## Calculated bulk modulus, elastic constant C13 and volume per atom across crystals of space group P4/mmm

Here are 9 crystals of space group P4/mmm with their bulk modulus, elastic constant C13 and volume per atom. None of these numbers were measured. They come from PET-MAD-S 1.6 calculations run in UPET 0.3.1.

| crystal | bulk modulus (GPa) | C13 (GPa) | volume per atom (Å³) |
|---|---|---|---|
| Pb2SbBr | 38.9 | 20.4 | 33.25 |
| Rb2ClF | 20.3 | 6.1 | 30.47 |
| LaSnPb2 | 41.5 | 28.5 | 29.25 |
| LiPb | 35.5 | 29.6 | 22.27 |
| AlPbS2F | 92.6 | 41.3 | 17.56 |
| NaAgF2 | 60.1 | 40.4 | 14.05 |
| K2TaBiO6 | 143.7 | 35.8 | 13.65 |
| Sc2GaN3 | 204.1 | 124.2 | 10.77 |
| VMoC2 | 272.5 | 119.7 | 9.74 |

Crystals with a larger volume per atom mostly have a lower bulk modulus. The rule is not strict, though. Pb2SbBr and Rb2ClF go against the trend. The volume per atom is 33.25 Å³ for Pb2SbBr and 30.47 Å³ for Rb2ClF. But the bulk modulus is 38.9 GPa for Pb2SbBr and 20.3 GPa for Rb2ClF, so it is higher for Pb2SbBr.